# Change in volume per atom, substitution energy and distance to the site's neighbours of point defects in crystals that contain sulfur

The change in volume per atom, substitution energy and distance to the site's neighbours of 12 point defects in crystals that contain sulfur are given in the table. All of them were obtained from calculations with rVV10 in the unnamed plane-wave code.

| crystal | crystal structure | defect | change in volume (%) | substitution energy (eV) | mean distance to neighbours (Å) |
|---|---|---|---|---|---|
| ZrS2 | CdI2 type | Ge-doped, cell of 27 atoms | −0.3 | 4.05 | 2.869 |
| W2SeS3 | P3m1 | P-doped, cell of 24 atoms | −0.4 | 1.66 | 2.453 |
| PdSeS | P2_1/c | Br-doped, cell of 24 atoms | −0.9 | 0.48 | 2.702 |
| NbS2 | P6_3/mmc | Cl-doped, cell of 24 atoms | 0.6 | −0.80 | 2.620 |
| As2S3 | P2_1/c | Bi-doped, cell of 40 atoms | 1.0 | −0.24 | 2.642 |
| GeS2 | P4_2/nmc | Te-doped, cell of 24 atoms | 3.6 | 0.96 | 2.604 |
| SnS2 | CdI2 type | Pt-doped, cell of 27 atoms | −1.4 | −0.16 | 2.442 |
| WS2 | P6_3/mmc | Sn-doped, cell of 24 atoms | 3.6 | 4.97 | 2.560 |
| TiMo3S8 | P-6m2 | W-doped, cell of 48 atoms | 0.0 | 0.19 | 2.440 |
| WMo3Te4S4 | P3m1 | Cl-doped, cell of 48 atoms | 0.5 | 0.72 | 2.586 |
| TaPt3Se4S4 | P3m1 | Te-doped, cell of 36 atoms | 1.5 | 1.15 | 2.903 |
| VPt3S8 | P-3m1 | Ta-doped, cell of 36 atoms | 1.6 | −0.94 | 2.490 |

In this table the substitution energy and the distance to the site's neighbours show no clear relation to each other. The 3 crystals that contain tungsten have a mean substitution energy of 2.45 eV, the others one of 0.52 eV.

The defects are neutral, and their energies refer to atoms exchanged with the pure elements.